### Crystals that contain indium and their band gaps

Here you find calculated band gaps for 16 crystals that contain indium. The method is LAK, and the program is VASP 6.6.1. Before these calculations, the structures were relaxed with a different method, r2SCAN. The mean atomic mass is not a calculated result. It follows from the formula.

```json
[
  {"crystal": "Al2GaInN4 (Cm)", "band gap (eV)": 2.7, "mean atomic mass (u)": 36.82},
  {"crystal": "Al3GaInP5 (R3m)", "band gap (eV)": 1.9, "mean atomic mass (u)": 42.04},
  {"crystal": "Y3ScIn2N6 (Pmmm)", "band gap (eV)": 1.1, "mean atomic mass (u)": 52.11},
  {"crystal": "Li2InAg (F-43m)", "band gap (eV)": 0.0, "mean atomic mass (u)": 59.14},
  {"crystal": "ZrAlInC (P-6m2)", "band gap (eV)": 0.0, "mean atomic mass (u)": 61.26},
  {"crystal": "NaInSe2 (R-3m)", "band gap (eV)": 1.8, "mean atomic mass (u)": 73.94},
  {"crystal": "MnInAsSe (R3m)", "band gap (eV)": 0.9, "mean atomic mass (u)": 80.91},
  {"crystal": "InAg2BSe4 (I-4)", "band gap (eV)": 1.3, "mean atomic mass (u)": 82.16},
  {"crystal": "In2AsP (P-4m2)", "band gap (eV)": 1.0, "mean atomic mass (u)": 83.88},
  {"crystal": "Hf3InN4 (Pm-3m)", "band gap (eV)": 0.0, "mean atomic mass (u)": 88.29},
  {"crystal": "GaIn3As4 (R3m)", "band gap (eV)": 0.4, "mean atomic mass (u)": 89.23},
  {"crystal": "AlIn5Sb2As4 (Pmm2)", "band gap (eV)": 0.5, "mean atomic mass (u)": 95.36},
  {"crystal": "In4CoPd (P4/mmm)", "band gap (eV)": 0.0, "mean atomic mass (u)": 104.11},
  {"crystal": "AlGaIn4Bi4P2 (C222)", "band gap (eV)": 0.0, "mean atomic mass (u)": 121.15},
  {"crystal": "InNi3Au3Sn (Pmm2)", "band gap (eV)": 0.0, "mean atomic mass (u)": 125.06},
  {"crystal": "InAgAuPd (F-43m)", "band gap (eV)": 0.0, "mean atomic mass (u)": 131.52}
]
```

Compare the mean atomic mass and band gap columns. Mostly, where the mean atomic mass is higher, the band gap is smaller. Take In2AsP and Li2InAg. The mean atomic mass of In2AsP is higher (83.88 u vs. 59.14 u), but its band gap is larger (1.0 eV vs. 0.0 eV). This goes against the trend. AlIn5Sb2As4 and ZrAlInC are also an exception. AlIn5Sb2As4 has the higher mean atomic mass (95.36 u against 61.26 u). But its band gap is larger: 0.5 eV against 0.0 eV. Split the table into two groups. The 3 crystals that contain selenium have a mean band gap of 1.3 eV. The rest have a mean of 0.6 eV.